We calculated the mean nearest-neighbour distance, formation energy and density for 9 crystals that contain zirconium, using PET-OMAD-S in UPET, and collected the results in the table that follows. The mean atomic mass is just the formula worked out, not something the calculations produce.

```
crystal            mean atomic mass (u)  mean nearest-neighbour distance (Å)  formation energy (eV/atom)  density (g/cm³)
ZrSi3Ge4 (P3m1)                      58                                 2.43                        0.18             4.22
ZrWSi2Ge2 (Amm2)                     79                                 2.72                       −0.30             8.55
Zr2Rh (I4/mcm)                       95                                 2.77                       −0.57             8.25
ZrPtGe2 (Pmn2_1)                    108                                 2.58                       −0.64            10.33
Zr2TaGe2 (P4/mbm)                   102                                 2.64                       −0.79             9.45
Zr2HfC3 (I4/mmm)                     66                                 2.32                       −0.96             8.74
ZrMoP2 (P-6m2)                       62                                 2.50                       −1.04             6.49
ZrHf2C2N (P3m1)                      81                                 2.28                       −1.37            11.11
Zr3Hf3WN7 (I4mm)                     78                                 2.21                       −1.66            11.42
```

- If you run down the column, Zr2Rh has the largest mean nearest-neighbour distance at 2.77 Å, and Zr3Hf3WN7 has the smallest at 2.21 Å.
- The mean nearest-neighbour distance and the formation energy go the same way on the whole, in that the larger the one, the higher the other, as a rule rather than without fail.
- Compare Zr2TaGe2 with ZrSi3Ge4. The mean nearest-neighbour distance is larger for Zr2TaGe2 (2.64 Å against 2.43 Å), but the formation energy of Zr2TaGe2 is lower (−0.79 eV/atom against 0.18 eV/atom).